Calculated values only: volume per atom and formation energy of 10 crystals of space group Cm, obtained with the unnamed plane-wave code at the r2SCAN level.

```
crystal     volume per atom (Å³)  formation energy (eV/atom)
Y2HfNbO7                    13.5                       -3.45
Mg4ZnCd2O7                  10.6                       -2.20
Al2InB3As6                  19.1                       -0.02
Si2Ge2Sn                    23.8                        0.07
Sn4Se5S3                    25.9                       -0.45
Al4GaInN6                   11.3                       -1.17
YGaIn2N4                    15.1                       -0.56
GaIn4As5                    27.3                       -0.39
TaW2CN2                     10.4                       -0.62
WSnO5                       12.8                       -1.95
```

Between Y2HfNbO7 (-3.45 eV/atom) and Si2Ge2Sn (0.07 eV/atom) lies the whole spread of formation energy in this table. Broadly, where the volume per atom is larger, the formation energy is higher too. Compare Y2HfNbO7 with TaW2CN2. The volume per atom of Y2HfNbO7 is 13.5 Å³, that of TaW2CN2 10.4 Å³, and yet the formation energy of Y2HfNbO7 (-3.45 eV/atom) is lower than that of TaW2CN2 (-0.62 eV/atom). Similar volume per atom, different formation energy: Mg4ZnCd2O7 has 10.6 Å³ and -2.20 eV/atom, TaW2CN2 has 10.4 Å³ and -0.62 eV/atom.